**Density of states near the Fermi level and Fermi velocity for a set of crystals that contain titanium**

This table gives calculated values of density of states near the Fermi level and Fermi velocity for 10 crystals that contain titanium. The calculations were done with PBEsol in VASP 6.6.1. The crystal structures used here had already been relaxed with PBE, which is a different method. Bear in mind that the mean atomic mass needs no calculation of this kind, since it comes straight from the formula.

```
crystal	mean atomic mass (u)	DOS within 0.2 eV of the Fermi level (states/eV per atom)	mean Fermi velocity (×10⁵ m/s)
TiNiCu (I4mm)	56.70	0.5	3.446
TiMoN2 (P-6m2)	42.96	0.6	2.557
ZrTiGe2 (P-6m2)	71.09	0.2	3.729
TiAl2Ir (I4/mmm)	73.51	0.8	2.663
TiNbCN (P4/mmm)	41.70	0.4	7.088
Ti3Nb (I4/mmm)	59.13	1.7	2.271
ScTi2V (Pmm2)	47.91	1.3	1.944
TiSi (rock salt)	37.98	0.3	3.400
TiCrN2 (P3m1)	31.97	0.7	3.259
TiTaN2 (P-3m1)	64.21	0.6	3.499
```

Of the crystals in the table, TiNbCN has the highest Fermi velocity, at 7.088 ×10⁵ m/s, and ScTi2V has the lowest, at 1.944 ×10⁵ m/s. There is a tendency here: the higher the Fermi velocity, the lower the density of states near the Fermi level. It does not hold for every pair. Compare TiTaN2 with TiSi. Although TiTaN2 has the higher Fermi velocity of the two (3.499 ×10⁵ m/s and 3.400 ×10⁵ m/s), its density of states near the Fermi level of 0.6 states/eV per atom is higher than the 0.3 states/eV per atom of TiSi.